The table below lists the band gap, mean nearest-neighbour distance and ionisation energy of 12 films with (001) faces, all calculated with PBEsol in VASP.

| crystal | crystal structure | film | band gap (eV) | mean nearest-neighbour distance (Å) | ionisation energy (eV) |
|---|---|---|---|---|---|
| CsCl(001) | rock salt | 6.9 Å | 4.7 | 3.369 | 5.8 |
| CaI2(001) | Pnnm | 4.5 Å | 4.1 | 3.003 | 6.8 |
| MgO(001) | – | 10 Å, Mg at the surface | 3.7 | 2.098 | 5.3 |
| SiO2(001) | P4_32_12 | 8.8 Å | 3.6 | 1.592 | 8.1 |
| HfO2(001) | rutile | 11.2 Å | 3.5 | 2.001 | 5.5 |
| TeO2(001) | P4_32_12 | 7.4 Å | 3.3 | 1.899 | 6.2 |
| SiGeO4(001) | P2_1 | 7.0 Å | 2.9 | 1.627 | 8.1 |
| HfTiO4(001) | P2/c | 5.0 Å | 2.8 | 1.925 | 6.1 |
| TiGeO4(001) | P2_1/c | 4.9 Å | 2.4 | 1.800 | 7.1 |
| ZrHfO4(001) | P2_1 | 10.5 Å | 2.3 | 2.020 | 3.8 |
| ZnSb2O6(001) | P4_2/mnm | 14.0 Å | 0.7 | 1.969 | 7.1 |
| PtSb2(001) | Pa-3 | 6.5 Å | 0.2 | 2.589 | 4.6 |

If we split the table into the 3 crystals that contain hafnium and the remaining ones, the mean ionisation energy is 5.1 eV for the first group and 6.6 eV for the second. There is a general tendency in the table for the mean nearest-neighbour distance to decrease as the ionisation energy increases.

You can see an exception in CsCl(001) and ZrHfO4(001): CsCl(001) has the higher ionisation energy of the two, 5.8 eV compared with 3.8 eV, and still its mean nearest-neighbour distance (3.369 Å) is larger than that of ZrHfO4(001) (2.020 Å). Another counterexample is found in CaI2(001) and HfO2(001), since CaI2(001) has the higher ionisation energy of the two (6.8 eV, compared with 5.5 eV for HfO2(001)) and yet its mean nearest-neighbour distance, 3.003 Å, is larger than the 2.001 Å of HfO2(001).